**Mean nearest-neighbour distance and Fermi velocity of crystals of space group Cmmm**

For 9 crystals of space group Cmmm, the mean nearest-neighbour distance and Fermi velocity are given in the following table. The values were obtained from calculations with PBEsol in SIESTA.

| crystal | mean nearest-neighbour distance (Å) | mean Fermi velocity (×10⁵ m/s) |
|---|---|---|
| TiVSi2 | 2.50 | 3.33 |
| CuRuMo2 | 2.66 | 4.67 |
| ZnPd3 | 2.69 | 3.85 |
| CuPt3 | 2.71 | 5.07 |
| AlAg | 2.73 | 10.77 |
| Ta2CuRu | 2.73 | 4.79 |
| GaAg | 2.74 | 11.53 |
| Nb3Au | 2.78 | 4.66 |
| InAg | 2.89 | 12.15 |

It can be seen that mean nearest-neighbour distance and Fermi velocity mostly rise together: the crystals with a larger mean nearest-neighbour distance usually have a higher Fermi velocity. The trend does not hold everywhere. Compared with CuPt3, Nb3Au has a larger mean nearest-neighbour distance (2.78 Å against 2.71 Å), but its Fermi velocity is lower (4.66 ×10⁵ m/s against 5.07 ×10⁵ m/s). The 3 crystals that contain silver have a mean Fermi velocity of 11.48 ×10⁵ m/s. For the others, a mean of 4.40 ×10⁵ m/s is found. A single element is replaced by the next one down its group in the series AlAg 10.77 ×10⁵ m/s, GaAg 11.53 ×10⁵ m/s, InAg 12.15 ×10⁵ m/s. At each step, the Fermi velocity rises. The Fermi velocity ranges from 3.33 ×10⁵ m/s for TiVSi2 to 12.15 ×10⁵ m/s for InAg.